# Computed band gap and net spin moment per atom of selected crystals that contain iron

The band gap and net spin moment per atom of 8 crystals that contain iron were computed with the unnamed code, using HSE06, and are shown in the following table. All structures come from a preceding relaxation carried out with rVV10. Mind that the mean atomic mass is not calculated here. It is fixed by the chemical formula.

```
crystal	band gap (eV)	net moment per atom (μB)	mean atomic mass (u)
FeNiH4O4 (P2/m)	2.6	0.600	18.3
FeH2O2 (P-3m1)	2.6	0.800	18.0
MnFeH4O4 (P2/m)	2.5	0.900	17.9
VFeP2S6 (C2)	2.3	0.100	36.1
Mg2FeBr5Cl (P3m1)	0.0	0.444	59.9
Cd2FeBr5Cl (P3m1)	0.0	0.444	79.5
NbFeS4 (P-6m2)	0.0	0.481	46.2
NbFeSe2S2 (P-6m2)	0.0	0.459	61.8
```

No crystal in the table exceeds the net spin moment per atom of MnFeH4O4, which is 0.900 μB, and none falls below that of VFeP2S6, which is 0.100 μB. If one sorts the crystals by net spin moment per atom, the mean atomic mass mostly moves the other way: a larger net spin moment per atom tends to come with a lower mean atomic mass. One exception is NbFeSe2S2. Its net spin moment per atom is larger than that of VFeP2S6 (0.459 μB against 0.100 μB), and still its mean atomic mass, at 61.8 u, is higher than that of VFeP2S6, at 36.1 u. The 3 crystals that contain oxygen have a mean net spin moment per atom of 0.767 μB. For the others, the mean is 0.386 μB.